**Calculated maximum atomic spin moment and maximum gap near the Fermi level of point defects in crystals that contain oxygen**

The table below lists the maximum atomic spin moment and maximum gap near the Fermi level of 8 point defects in crystals that contain oxygen, all calculated with PBEsol+D3(BJ) in GPAW. We relaxed the structures with PBE first and then ran the calculations on them.

\begin{tabular}{lrrrr}
\hline
crystal & crystal structure & defect & max. spin moment of an atom (μB) & max. gap near the Fermi level (eV) \\
\hline
CaGa4O7 & C2/c & Ga vacancy (site 2 of 2), cell of 23 atoms & 0.455 & 1.9 \\
Ga4GeO8 & C2/m & Ga vacancy (6-fold site), cell of 25 atoms & 0.400 & 1.9 \\
SiO2 & P4\_2/mnm & F interstitial, cell of 25 atoms & 0.379 & 3.4 \\
Si2GeSnO8 & Cmmm & Si vacancy, cell of 23 atoms & 0.376 & 2.3 \\
Si4SN4O & Cm & Si vacancy (4-fold site), cell of 29 atoms & 0.337 & 3.7 \\
Li2CuO2 & Immm & 25\% F & 0.325 & 0.8 \\
NaGaSi2O6 & C2/c & 25\% Sb & 0.188 & 1.9 \\
Al3GaO6 & R3 & Hg-doped, cell of 40 atoms & 0.164 & 3.2 \\
\hline
\end{tabular}

There is no clear pattern linking the maximum atomic spin moment to the maximum gap near the Fermi level in this table. If we split the table, the 4 crystals that contain silicon average 2.8 eV in maximum gap near the Fermi level, and the remaining ones 1.9 eV.